The values in this table are density of states near the Fermi level and mean nearest-neighbour distance for 10 crystals of three elements, calculated in GPAW 26.7.0 at the PBE level. The mean atomic mass is listed for reference. It is fixed by the formula rather than computed.

| crystal | DOS within 0.2 eV of the Fermi level (states/eV per atom) | mean nearest-neighbour distance (Å) | mean atomic mass (u) |
|---|---|---|---|
| Al2NiRu (Pmn2_1) | 0.6 | 2.50 | 53.4 |
| ScInSn2 (Heusler) | 1.1 | 3.22 | 99.3 |
| Cs2MoCl6 (Fm-3m) | 0.8 | 2.70 | 63.8 |
| CsTi2P2 (I4/mmm) | 0.6 | 2.74 | 58.1 |
| TaNbO4 (Cmmm) | 0.5 | 2.03 | 56.3 |
| Bi2TeO2 (I4/mmm) | 0.0 | 2.58 | 115.5 |
| AlNiCu2 (Cmmm) | 0.5 | 2.54 | 53.2 |
| ZnBe4Cu (F-43m) | 0.2 | 2.28 | 27.5 |
| Zr2HfN3 (I4/mmm) | 0.3 | 2.27 | 67.2 |
| Zr3Ta3In4 (Amm2) | 0.8 | 2.83 | 127.6 |

Crystals with a larger mean nearest-neighbour distance tend to have a higher density of states near the Fermi level as well, though this is a tendency rather than a strict rule. Bi2TeO2 and TaNbO4 are a case where the trend breaks. Although Bi2TeO2 has the larger mean nearest-neighbour distance, at 2.58 Å versus 2.03 Å, its density of states near the Fermi level is lower, at 0.0 states/eV per atom versus 0.5 states/eV per atom.

With mean nearest-neighbour distances of 2.58 Å and 2.54 Å, Bi2TeO2 and AlNiCu2 are very close in mean nearest-neighbour distance. Their densities of states near the Fermi level, 0.0 states/eV per atom and 0.5 states/eV per atom, are not. ScInSn2 has the largest mean nearest-neighbour distance, at 3.22 Å, while TaNbO4 has the smallest, at 2.03 Å.